Calculations with PBEsol in the unnamed plane-wave code give the outward shift of the neighbours, maximum atomic spin moment and maximum shift of a host atom of the 13 point defects in crystals that contain oxygen collected in the table.

| crystal | crystal structure | defect | mean outward shift of neighbours (Å) | max. spin moment of an atom (μB) | max. shift of a host atom (Å) |
|---|---|---|---|---|---|
| KLiTa2O6 | R3 | Ta vacancy (site 1 of 2), cell of 29 atoms | 0.37 | 0.977 | 0.89 |
| Ba2CoO4 | Pnma | O vacancy (3-fold site), cell of 27 atoms | 0.26 | 2.695 | 1.12 |
| Na2SO4 | Fddd | Na vacancy, cell of 41 atoms | 0.18 | 0.060 | 0.35 |
| EuO | rock salt | Eu vacancy, cell of 31 atoms | 0.15 | 6.493 | 0.15 |
| CoMoTeO6 | – | Co vacancy, sheet, cell of 35 atoms | 0.14 | 2.774 | 0.29 |
| GaBO3 | R-3c | Ga vacancy, cell of 39 atoms | 0.13 | 0.191 | 0.14 |
| Sr3Fe2CuO6 | P4/mmm | Sr vacancy (site 2 of 2), cell of 47 atoms | 0.10 | 2.588 | 0.19 |
| ZrHf3O8 | P-4m2 | Hf vacancy (site 2 of 2), cell of 47 atoms | 0.10 | 0.577 | 0.18 |
| Gd2O3 | P-3m1 | O vacancy (6-fold site), cell of 29 atoms | 0.06 | 6.750 | 0.06 |
| CuPbAsO4 | P-1 | Cu-on-Pb antisite, cell of 28 atoms | 0.04 | 0.407 | 0.68 |
| Ba2LaNbO6 | I4/m | La vacancy, cell of 39 atoms | 0.01 | 0.493 | 0.64 |
| LiNiP2O7 | C2 | P vacancy, cell of 32 atoms | −0.16 | 1.084 | 1.49 |
| GeO2 | P3_221 | Ge vacancy, cell of 26 atoms | −0.21 | 0.837 | 0.63 |

Knowing the maximum shift of a host atom of a crystal in this table tells us little about its maximum atomic spin moment. The largest maximum atomic spin moment in the table belongs to the O vacancy in Gd2O3, at 6.750 μB, and the smallest to the Na vacancy in Na2SO4, at 0.060 μB.